**Calculated density and lattice parameter b of crystals of space group Fmm2 that contain platinum**

For 11 crystals of space group Fmm2 that contain platinum, we collect here the density and lattice parameter b as obtained from r2SCAN calculations carried out in VASP. The mean atomic mass is not a result of the calculations but follows directly from the chemical formula.

| crystal | density (g/cm³) | mean atomic mass (u) | b (Å) |
|---|---|---|---|
| PtIr7 | 22.1 | 193 | 8.94 |
| VPdPt | 13.6 | 117 | 7.58 |
| PtRu7 | 13.6 | 113 | 8.60 |
| Rb2Pt3Se2S2 | 6.8 | 109 | 11.12 |
| Cs2PtI3F3 | 4.9 | 100 | 11.34 |
| Cs2PtBr3F3 | 4.8 | 84 | 10.70 |
| CoNi12PdPt2 | 11.3 | 79 | 10.12 |
| Cs2PtCl3F3 | 4.4 | 69 | 10.37 |
| Al3Cu2Pt | 7.9 | 67 | 8.34 |
| Al3Ni2Pt | 8.2 | 66 | 8.28 |
| Cs2PtH3F3 | 5.0 | 58 | 9.27 |

In most cases, a crystal with a larger lattice parameter b than another has a lower density. An example of an exception is provided by PtIr7 and Al3Ni2Pt. The lattice parameter b is larger for PtIr7 (8.94 Å) than for Al3Ni2Pt (8.28 Å), but the density is higher for PtIr7, at 22.1 g/cm³ against 8.2 g/cm³. Among these crystals, Cs2PtI3F3 has the largest lattice parameter b, at 11.34 Å, while VPdPt has the smallest, at 7.58 Å.